A table of point defects in crystals that contain cadmium and their distance to the site's neighbours and change in volume per atom

Here we look at 11 point defects in crystals that contain cadmium. For each one, the table gives the distance to the site's neighbours and change in volume per atom, calculated with LDA using SIESTA.

```
crystal     crystal structure                      defect  mean distance to neighbours (Å)  change in volume (%)
Ca2Cd6SiGe               P4mm                    16.7% In                           2.9172                  1.50
CdZnS2                   P3m1                     5.56% I                           2.8295                  3.73
CdHgS2                     Cm                    16.7% Cl                           2.7433                  4.47
Cd5Se2S3                  R3m                    11.1% Cl                           2.7310                  1.92
CdS                 rock salt                    12.5% Sb                           2.7309                  2.70
HgCdTe2                   R3m  Ga-doped, cell of 28 atoms                           2.7102                 -0.35
CdAs2                  I4_122  Au-doped, cell of 24 atoms                           2.5799                 -0.98
MgCdI2Br2                Pmm2  Se-doped, cell of 24 atoms                           2.5587                 -2.03
Cd3Te2Se                 P3m1  As-doped, cell of 36 atoms                           2.5505                 -1.26
CdP2                   Pna2_1  Hg-doped, cell of 24 atoms                           2.5279                 -0.13
ZnIn4CdO8               F-43m                     12.5% N                           2.1471                  0.77
```

As a general tendency, the change in volume per atom is larger where the distance to the site's neighbours is larger. The trend is not followed by Au-doped CdAs2 and ZnIn4CdO8 with 12.5% N. The distance to the site's neighbours of Au-doped CdAs2 is larger (2.5799 Å, against 2.1471 Å for ZnIn4CdO8 with 12.5% N), while the change in volume per atom of Au-doped CdAs2, at -0.98 %, is smaller than the 0.77 % of ZnIn4CdO8 with 12.5% N. On average, the distance to the site's neighbours is 2.7587 Å for the 4 crystals that contain sulfur and 2.5702 Å for the remaining ones. Of all the crystals in the table, Ca2Cd6SiGe with 16.7% In has the largest distance to the site's neighbours, 2.9172 Å, and ZnIn4CdO8 with 12.5% N has the smallest, 2.1471 Å. CdS with 12.5% Sb and Ga-doped HgCdTe2 are close in distance to the site's neighbours, 2.7309 Å against 2.7102 Å, yet they differ clearly in change in volume per atom, 2.70 % against -0.35 %.